Calculations with PBE in VASP 6.6.1 give the maximum atomic spin moment, volume per atom and formation energy of the 12 crystals of space group P-3m1 listed below. Mean atomic masses are given by the formula of each crystal and are not results of the calculations.

<table>
<tr><th>crystal</th><th>max. spin moment of an atom (μB)</th><th>volume per atom (Å³)</th><th>mean atomic mass (u)</th><th>formation energy (eV/atom)</th></tr>
<tr><td>Ga3Ni9Mo2</td><td>0.0</td><td>13.6</td><td>66.4</td><td>0.137</td></tr>
<tr><td>Ti5Cr2Cu21</td><td>3.4</td><td>13.3</td><td>59.9</td><td>0.108</td></tr>
<tr><td>ZrCr4Mo</td><td>0.0</td><td>14.1</td><td>65.9</td><td>0.064</td></tr>
<tr><td>CoPd2Sb</td><td>1.6</td><td>16.8</td><td>98.4</td><td>-0.107</td></tr>
<tr><td>TaCo4W</td><td>0.0</td><td>12.3</td><td>100.1</td><td>-0.109</td></tr>
<tr><td>ZrNbFe4</td><td>1.8</td><td>13.8</td><td>67.9</td><td>-0.192</td></tr>
<tr><td>Cr5Te8</td><td>3.1</td><td>25.5</td><td>98.5</td><td>-0.199</td></tr>
<tr><td>GdMn2Sb2</td><td>6.8</td><td>24.9</td><td>102.1</td><td>-0.228</td></tr>
<tr><td>Na2FeCoO4</td><td>3.9</td><td>10.3</td><td>28.1</td><td>-1.327</td></tr>
<tr><td>GaInFe2O6</td><td>3.6</td><td>11.4</td><td>39.2</td><td>-1.358</td></tr>
<tr><td>K2LiFeF6</td><td>4.1</td><td>15.0</td><td>25.5</td><td>-2.608</td></tr>
<tr><td>Gd2O3</td><td>6.8</td><td>14.5</td><td>72.5</td><td>-3.445</td></tr>
</table>

The maximum atomic spin moment and the formation energy tend to move in opposite directions: a larger maximum atomic spin moment usually comes with a lower formation energy. Compare Ti5Cr2Cu21 with TaCo4W: a larger maximum atomic spin moment for Ti5Cr2Cu21 (3.4 μB against 0.0 μB) comes with a higher formation energy (0.108 eV/atom against -0.109 eV/atom). A mean maximum atomic spin moment of 4.8 μB holds for the 3 crystals that contain oxygen, against 2.3 μB for the rest. Compared with measurement, PBE usually overestimates volumes slightly and therefore underestimates densities slightly.